## Computed mean nearest-neighbour distance, lattice parameter b and lattice parameter c for a set of crystals of space group P2/m that contain tellurium

The table lists the mean nearest-neighbour distance, lattice parameter b and lattice parameter c of 6 crystals of space group P2/m that contain tellurium, calculated with r2SCAN in the unnamed plane-wave code. These calculations give no indication of whether every crystal listed can be made. Some of the crystals exist only on paper.

| crystal | mean nearest-neighbour distance (Å) | b (Å) | c (Å) |
|---|---|---|---|
| MgSnPb2Te4 | 3.1158 | 4.49 | 7.82 |
| ZnSnPb2Te4 | 3.0673 | 4.44 | 7.77 |
| BeSnPb2Te4 | 2.9477 | 4.42 | 7.69 |
| Li2YSbTe4 | 3.0587 | 4.34 | 7.56 |
| Li2YSbTe2Se2 | 2.8857 | 4.22 | 7.31 |
| FeRuTe4 | 2.5808 | 3.96 | 6.35 |

The mean nearest-neighbour distance ranges from 2.5808 Å for FeRuTe4 to 3.1158 Å for MgSnPb2Te4. A tendency is seen for the mean nearest-neighbour distance to be larger where the lattice parameter b is larger. One deviation is found for BeSnPb2Te4 and Li2YSbTe4. The lattice parameter b is 4.42 Å for BeSnPb2Te4 and 4.34 Å for Li2YSbTe4, while the mean nearest-neighbour distance is 2.9477 Å and 3.0587 Å, so the mean nearest-neighbour distance of BeSnPb2Te4 is smaller despite its larger lattice parameter b.